For 11 crystals that contain boron I computed the density of states near the Fermi level, volume per atom, formation energy and density using PBE as implemented in VASP 6.6.1. The values are collected below.

| crystal | structure | DOS within 0.2 eV of the Fermi level (states/eV per atom) | volume per atom (Å³) | formation energy (eV/atom) | density (g/cm³) |
|---|---|---|---|---|---|
| CrCoB8 | C2/m | 0.34 | 7.44 | −0.1355 | 4.4 |
| MnCoB2 | I-4m2 | 0.62 | 8.04 | −0.4329 | 7.0 |
| MoB2 | P6/mmm | 0.50 | 8.82 | −0.2922 | 7.4 |
| CoPtB2 | Pmn2_1 | 0.41 | 9.63 | −0.1708 | 11.9 |
| WB | Cmcm | 0.41 | 10.51 | −0.3532 | 15.4 |
| TmNi2B2C | I4/mmm | 1.36 | 10.80 | −0.4770 | 8.2 |
| TlAgB4C4 | P2/m | 0.26 | 12.65 | 0.3014 | 5.3 |
| TmAg2B2C | I4/mmm | 1.35 | 14.03 | −0.0304 | 8.2 |
| Al2B2SbN3 | Amm2 | 0.19 | 14.65 | −0.1991 | 3.4 |
| Hf4W2BN | P-3m1 | 1.02 | 16.10 | −0.2843 | 14.3 |
| Nb4BPSe2 | P-3m1 | 0.56 | 16.53 | −0.6762 | 7.2 |

As far as I can tell, the density of states near the Fermi level and the volume per atom vary independently in this table. I get a mean volume per atom of 8.37 Å³ for the 3 crystals that contain cobalt and 13.01 Å³ for the remaining ones.